## Table of maximum atomic spin moment, volume per atom and formation energy for crystals that contain gallium

This entry collects 10 crystals that contain gallium. For each one I list the maximum atomic spin moment, volume per atom and formation energy, calculated in VASP at the PBE level.

```
crystal                max. spin moment of an atom (μB)  volume per atom (Å³)  formation energy (eV/atom)
Mn10Ga3InFe2 (Pm)                                   2.8                  12.6                        0.11
SrGaCo (Pbcm)                                       0.1                  21.1                       -0.10
Y6GaCo2 (Immm)                                      0.0                  24.4                       -0.29
Lu12Ga2FeNi2 (I4/mmm)                               0.0                  23.7                       -0.30
V3GaPd12 (P-6m2)                                    1.2                  14.8                       -0.31
Mn3GaN (Pm-3m)                                      1.0                  10.7                       -0.32
Sc2Ga10Co3 (P4/mbm)                                 0.0                  15.4                       -0.38
CaLiGa2Ni2 (Cmcm)                                   0.0                  16.3                       -0.40
La2Ga8Fe (P4/mmm)                                   1.4                  20.4                       -0.40
La2MnGa3 (P6_3/mmc)                                 3.3                  21.6                       -0.45
```

Mn10Ga3InFe2 has the highest formation energy in the table (0.11 eV/atom), and La2MnGa3 has the lowest formation energy (-0.45 eV/atom). I find no clear relation between the formation energy and the maximum atomic spin moment in this table.